**Calculated outward shift of the neighbours and defect formation energy across point defects in crystals that contain antimony**

The table below lists the outward shift of the neighbours and defect formation energy of 7 point defects in crystals that contain antimony, all calculated with SevenNet-0+D3(BJ) in SevenNet 0.13.0.

| crystal | crystal structure | defect | mean outward shift of neighbours (Å) | defect formation energy (eV) |
|---|---|---|---|---|
| Sb2TeSeS | R3m | Sb-on-S antisite, cell of 35 atoms | 0.12 | 0.8 |
| BiSb3Te4Se2 | R3m | Bi-on-Se antisite (6-fold site), cell of 30 atoms | 0.10 | 0.9 |
| BiSbSe3 | R3m | Sb vacancy, cell of 34 atoms | 0.05 | 1.3 |
| Sb2Te2Se | R3m | Sb-on-Te antisite (3-fold site), cell of 35 atoms | −0.09 | 0.4 |
| Ga3SbAs2 | P3m1 | As-on-Sb antisite (site 2 of 2), cell of 36 atoms | −0.13 | −0.5 |
| AlIn2SbAs2 | P3m1 | As-on-Sb antisite, cell of 24 atoms | −0.14 | −0.5 |
| Ga5Sb2As3 | R3m | As vacancy (site 3 of 3), cell of 29 atoms | −0.52 | 1.6 |

The outward shift of the neighbours ranges from −0.52 Å for the As vacancy in Ga5Sb2As3 up to 0.12 Å for the Sb-on-S antisite in Sb2TeSeS. In these crystals, the defect formation energy does not follow the outward shift of the neighbours in any clear way. On average, the outward shift of the neighbours comes to 0.04 Å for the 4 crystals that contain selenium and to −0.26 Å for the rest. Each defect is neutral, and its energy describes the exchange of atoms with the pure elements.